Table of elastic constant C12 and shear modulus for crystals of space group I4/mmm

For 15 crystals of space group I4/mmm, we calculated the elastic constant C12 and shear modulus with PET-MAD-S 1.6 in UPET 0.3.1, and the results are gathered in the table below.

```
crystal,C12 (GPa),shear modulus (GPa)
Hf2TaC3,182,165
Ta3NbRu4,176,50
V2Ga,151,56
V2Al,140,69
V2In,133,65
TiAl4Cu,68,37
Ti2AlCu,66,55
In3AsP2,58,41
Pb3Te2S,45,20
Sc2AlN3,42,175
Mg5Te4S,25,30
Ca3Br4F2,14,8
K2ZnCl2F2,8,11
K2MgI4,5,7
BaSrBi,5,19
```

Consider V2Al 140 GPa, V2Ga 151 GPa, V2In 133 GPa. A single element is replaced by the one below it in the same group, yet the elastic constant C12 does not change in one direction throughout. Crystals with a higher elastic constant C12 mostly have a higher shear modulus as well, although this is a tendency rather than a strict rule.

Compare Ta3NbRu4 with Sc2AlN3. Although the elastic constant C12 of Ta3NbRu4 (176 GPa) is higher than that of Sc2AlN3 (42 GPa), the shear modulus of Ta3NbRu4 (50 GPa) is lower than that of Sc2AlN3 (175 GPa). For the 3 crystals that contain vanadium, the mean elastic constant C12 comes to 141 GPa. The remaining crystals average 58 GPa.